Computed elastic constant C44 and mean nearest-neighbour distance for crystals that contain sodium

Below are 11 crystals that contain sodium. The columns give their elastic constant C44 and mean nearest-neighbour distance. These values come from PBEsol calculations in GPAW. Unlike the other values, the mean atomic mass is not computed. It comes from the formula alone.

| crystal | structure | mean atomic mass (u) | C44 (GPa) | mean nearest-neighbour distance (Å) |
|---|---|---|---|---|
| NaIn3 | Cu3Au type | 91.86 | 16 | 3.2560 |
| NaSn2AsBr2 | P-6m2 | 82.52 | 14 | 2.9329 |
| Cs2NaSbCl6 | Fm-3m | 62.33 | 8 | 2.8676 |
| NaLi5Bi2 | P3m1 | 59.46 | 12 | 2.8260 |
| Na3AsSe4 | P-42_1c | 57.47 | 6 | 2.5826 |
| NaGe2 | CdI2 type | 56.08 | 10 | 2.6879 |
| NaLiCu2Se2 | P4mm | 52.49 | 17 | 2.6111 |
| KNa2Sb | Heusler | 51.71 | 18 | 3.3228 |
| Rb2NaInF6 | Fm-3m | 42.27 | 19 | 2.2947 |
| Na2Se | Pn-3m | 41.65 | 3 | 2.6970 |
| Na3AsS4 | I-43m | 34.02 | 3 | 2.4430 |

The elastic constant C44 and the mean nearest-neighbour distance seem unrelated in this set. Split the table by whether the crystals contain arsenic. The 3 that do have a mean elastic constant C44 of 8 GPa. The rest have 13 GPa.